For each of 7 crystals that contain germanium, the volume per atom and density given in the table were obtained from r2SCAN calculations carried out with the unnamed plane-wave code.

| crystal | structure | volume per atom (Å³) | density (g/cm³) |
|---|---|---|---|
| MoGe2 | I4/mmm | 15.04 | 8.877 |
| NiGe | zinc blende | 18.26 | 5.970 |
| Ge2P3 | P-3m1 | 19.31 | 4.097 |
| Pt2Ge | P-62m | 15.47 | 16.554 |
| PdGe | rock salt | 17.23 | 8.620 |
| GeS2 | P4_2/nmc | 23.07 | 3.281 |
| BaAlGeH | P3m1 | 21.53 | 4.588 |

On the whole, a larger volume per atom is accompanied by a lower density. One departure from the trend concerns Pt2Ge and MoGe2. With 15.47 Å³ against 15.04 Å³, Pt2Ge has the larger volume per atom, but its density (16.554 g/cm³) is higher than that of MoGe2 (8.877 g/cm³). The larger volume per atom of Pt2Ge is outweighed by the mass of its atoms, which average 154.26 u against 80.40 u for MoGe2. For this reason Pt2Ge is the denser crystal.